Crystals of two elements with their calculated mean nearest-neighbour distance and density of states near the Fermi level

The mean nearest-neighbour distance and density of states near the Fermi level of 8 crystals of two elements are collected here. Each value is the result of a calculation with rVV10 in VASP 6.6.1.

```json
[
  {"crystal": "VS2", "structure": "P6_3mc", "mean nearest-neighbour distance (Å)": 2.37, "DOS within 0.2 eV of the Fermi level (states/eV per atom)": 0.58},
  {"crystal": "La3In", "structure": "Cu3Au type", "mean nearest-neighbour distance (Å)": 3.62, "DOS within 0.2 eV of the Fermi level (states/eV per atom)": 1.43},
  {"crystal": "Al2Ni", "structure": "P2_1/m", "mean nearest-neighbour distance (Å)": 2.51, "DOS within 0.2 eV of the Fermi level (states/eV per atom)": 0.48},
  {"crystal": "TiAl2", "structure": "Cmcm", "mean nearest-neighbour distance (Å)": 2.74, "DOS within 0.2 eV of the Fermi level (states/eV per atom)": 0.74},
  {"crystal": "PtSi", "structure": "rock salt", "mean nearest-neighbour distance (Å)": 2.56, "DOS within 0.2 eV of the Fermi level (states/eV per atom)": 0.45},
  {"crystal": "TiNb", "structure": "CsCl type", "mean nearest-neighbour distance (Å)": 2.84, "DOS within 0.2 eV of the Fermi level (states/eV per atom)": 2.11},
  {"crystal": "V3Pb", "structure": "Pm-3n", "mean nearest-neighbour distance (Å)": 2.60, "DOS within 0.2 eV of the Fermi level (states/eV per atom)": 1.55},
  {"crystal": "NbRu3", "structure": "Cu3Au type", "mean nearest-neighbour distance (Å)": 2.78, "DOS within 0.2 eV of the Fermi level (states/eV per atom)": 1.19}
]
```

At one end of the density of states near the Fermi level column stands TiNb with 2.11 states/eV per atom. At the other end stands PtSi with 0.45 states/eV per atom. As a rule here, the density of states near the Fermi level is higher in crystals whose mean nearest-neighbour distance is larger. Not every crystal fits. PtSi has the larger mean nearest-neighbour distance (2.56 Å, against 2.37 Å for VS2) but the lower density of states near the Fermi level (0.45 states/eV per atom, against 0.58 states/eV per atom). NbRu3 and V3Pb form a further exception. For NbRu3 the mean nearest-neighbour distance is 2.78 Å and for V3Pb it is 2.60 Å, so NbRu3 has the larger mean nearest-neighbour distance. Even so, the density of states near the Fermi level of NbRu3, 1.19 states/eV per atom, is lower than that of V3Pb, 1.55 states/eV per atom. Compare PtSi and V3Pb. Their mean nearest-neighbour distances nearly match at 2.56 Å and 2.60 Å, while their densities of states near the Fermi level are 0.45 states/eV per atom and 1.55 states/eV per atom.